We calculate the mean nearest-neighbour distance and longitudinal speed of sound of 14 crystals of space group R-3m with PBEsol, running the unnamed code, and collect the results in this table. The mean atomic mass column needs only the formula of each crystal, not a calculation.

| crystal | mean nearest-neighbour distance (Å) | mean atomic mass (u) | longitudinal speed of sound (km/s) |
|---|---|---|---|
| CoPt | 2.6230 | 127.0 | 5.14 |
| Sn2TeSe | 3.0250 | 111.0 | 3.79 |
| Hf2GaC | 2.4147 | 109.7 | 4.91 |
| In2SbP | 2.8095 | 95.6 | 3.83 |
| LiInTe2 | 2.9712 | 94.2 | 3.22 |
| Hf2Al3Rh | 2.7049 | 90.1 | 5.46 |
| YTaC2 | 2.2936 | 73.5 | 6.81 |
| HfZn3Al3 | 2.7778 | 65.1 | 5.13 |
| CaPbCl4 | 2.8838 | 64.8 | 3.81 |
| Ti3Co4Rh | 2.3825 | 60.3 | 5.99 |
| HfNiSi4 | 2.3672 | 58.3 | 6.14 |
| TiW2B6 | 1.9387 | 53.4 | 7.29 |
| ZnCdO2 | 2.2002 | 52.4 | 5.46 |
| TiV2C2 | 2.0234 | 34.8 | 8.76 |

TiV2C2 has the highest longitudinal speed of sound in the table, at 8.76 km/s, and LiInTe2 has the lowest, at 3.22 km/s. The data show a tendency for the mean nearest-neighbour distance to fall as the longitudinal speed of sound rises, so crystals with a higher longitudinal speed of sound mostly show a smaller mean nearest-neighbour distance. The tendency does not hold for Hf2Al3Rh and Hf2GaC. Although Hf2Al3Rh has a higher longitudinal speed of sound (5.46 km/s, against 4.91 km/s for Hf2GaC), its mean nearest-neighbour distance of 2.7049 Å is larger than the 2.4147 Å of Hf2GaC. The 3 crystals that contain titanium have a mean longitudinal speed of sound of 7.35 km/s. The others average 4.88 km/s.